For 16 crystals of three elements, the mean nearest-neighbour distance and density were calculated with AM05 using Quantum ESPRESSO and are given below.

| crystal | structure | mean nearest-neighbour distance (Å) | density (g/cm³) |
|---|---|---|---|
| NbWMo2 | P4/mmm | 2.741 | 12.3 |
| Lu2SO2 | P-3m1 | 2.296 | 9.4 |
| AlBP2 | P-4m2 | 2.113 | 2.6 |
| Al2GaP3 | Imm2 | 2.367 | 2.9 |
| BaAg2Se2 | P-3m1 | 2.811 | 6.7 |
| Sc3InC | Pm-3m | 2.440 | 4.7 |
| Sc2AlN3 | P-3m1 | 2.155 | 4.3 |
| LiOsO3 | R-3c | 1.919 | 8.3 |
| MgCdTe2 | P-4m2 | 2.807 | 4.7 |
| Al2PN | R3m | 2.031 | 2.7 |
| NiRuSi2 | P4/mmm | 2.450 | 7.7 |
| SrTiO3 | I4/mcm | 2.091 | 5.1 |
| Au3PS3 | R3c | 2.234 | 8.1 |
| SrTiO3 | cubic perovskite | 2.112 | 5.1 |
| YCoO3 | R-3c | 1.959 | 6.5 |
| In2CdSe4 | I-4 | 2.610 | 5.4 |

Among the crystals listed, NbWMo2 has the highest density, at 12.3 g/cm³, and AlBP2 the lowest, at 2.6 g/cm³. In the present data, the mean nearest-neighbour distance and the density are not related in any evident way.